What we had here were 17 films with (100) faces, and for each of them we calculated the surface energy and mean nearest-neighbour distance with MACE-MPA-0+D3(BJ), using MACE.

| crystal | crystal structure | film | surface energy (J/m²) | mean nearest-neighbour distance (Å) |
|---|---|---|---|---|
| P3N5(100) | Imm2 | 6.5 Å | 2.91 | 1.637 |
| Ca2PtO4(100) | Pbam | 8.6 Å | 2.03 | 2.107 |
| SnO2(100) | rutile | 9.7 Å | 1.48 | 2.052 |
| Ti2O3(100) | Pnma | 15.8 Å | 1.47 | 2.007 |
| MgSnO2(100) | P4/nmm | 4.7 Å | 1.32 | 2.015 |
| Sr2MgB2O6(100) | C2/m | 4.0 Å | 1.31 | 1.656 |
| Sr2ZrHfO6(100) | I4/m | 5.8 Å | 1.26 | 2.096 |
| SrTiO3(100) | I4/mcm | 5.6 Å | 1.19 | 1.970 |
| HfTiO4(100) | C2/m | 10.3 Å | 1.16 | 1.949 |
| BaSrZr2O6(100) | I-42m | 5.9 Å | 1.15 | 2.124 |
| Ca4Bi2O(100) | I4/mmm | 7.1 Å | 0.97 | 2.680 |
| HfSiO4(100) | Pmn2_1 | 6.0 Å | 0.82 | 1.756 |
| Mg2CdSeS2(100) | Cmc2_1 | 12.3 Å | 0.71 | 2.442 |
| Mg2ZnCd2S5(100) | Imm2 | 6.0 Å | 0.69 | 2.406 |
| CdAg2SiTe4(100) | I-42m | 9.4 Å | 0.65 | 2.605 |
| Zn4CdSe5(100) | I-4m2 | 6.2 Å | 0.55 | 2.448 |
| Cs3I2Br(100) | Cmmm | 12.6 Å | 0.23 | 3.798 |

On the whole, surface energy and mean nearest-neighbour distance pulled in opposite directions here. Where the surface energy was higher, the mean nearest-neighbour distance was mostly smaller. Ca2PtO4(100) and HfSiO4(100) were among the cases that broke the trend. With 2.03 J/m², Ca2PtO4(100) had a surface energy that was higher than the 0.82 J/m² of HfSiO4(100), and still its mean nearest-neighbour distance of 2.107 Å was larger than the 1.756 Å of HfSiO4(100).

Likewise, when we put SnO2(100) next to HfTiO4(100), SnO2(100) had the higher surface energy at 1.48 J/m² compared with 1.16 J/m², but for mean nearest-neighbour distance it was the other way round from what the trend suggested, with 2.052 Å for SnO2(100) being larger than 1.949 Å for HfTiO4(100). Looking down the surface energy column, P3N5(100) came out on top with 2.91 J/m², while Cs3I2Br(100) was at the other end with 0.23 J/m². Among the 4 crystals that contain cadmium, the average surface energy was 0.65 J/m², against 1.33 J/m² among all the others.